# Table of calculated effective electron mass, effective hole mass and minimum direct gap for crystals that contain arsenic

For 9 crystals that contain arsenic, the effective electron mass, effective hole mass and minimum direct gap were calculated with PBE. The calculations were performed with VASP, and the results are collected in the table. The structures used here were obtained from a previous relaxation with PBEsol. The mean atomic mass depends only on the chemical formula and is therefore not a result of the calculations.

| crystal | electron mass (mₑ) | mean atomic mass (u) | hole mass (mₑ) | minimum direct gap (eV) |
|---|---|---|---|---|
| In6AsP5 (P3m1) | 0.04 | 76.6 | 0.1 | 0.4 |
| RuAs4 (P-1) | 0.40 | 80.2 | 0.5 | 0.7 |
| K2GeAs2 (Ibam) | 1.11 | 60.1 | 1.0 | 0.9 |
| AlGa7As5P3 (Cm) | 0.08 | 61.4 | 0.2 | 1.0 |
| Al2Ga2As3P (Cm) | 0.09 | 56.1 | 0.2 | 1.1 |
| Al6SbAs2P3 (C2) | 0.29 | 43.9 | 0.3 | 1.2 |
| Ca4SbAsO (I4mm) | 0.24 | 53.3 | 0.3 | 1.3 |
| Si2As2O (Cmc2_1) | 0.39 | 44.4 | 0.6 | 1.3 |
| AuAsO2 (R-3m) | 0.41 | 76.0 | 1.4 | 1.7 |

Where the effective hole mass is larger, the effective electron mass is mostly larger too. One deviation from the trend is found when Si2As2O is compared with RuAs4: with a larger effective hole mass (0.6 mₑ against 0.5 mₑ), Si2As2O nevertheless has an effective electron mass that is smaller (0.39 mₑ against 0.40 mₑ). The 4 crystals that contain phosphorus have a mean effective hole mass of 0.2 mₑ, whereas the mean for the remaining crystals is 0.8 mₑ.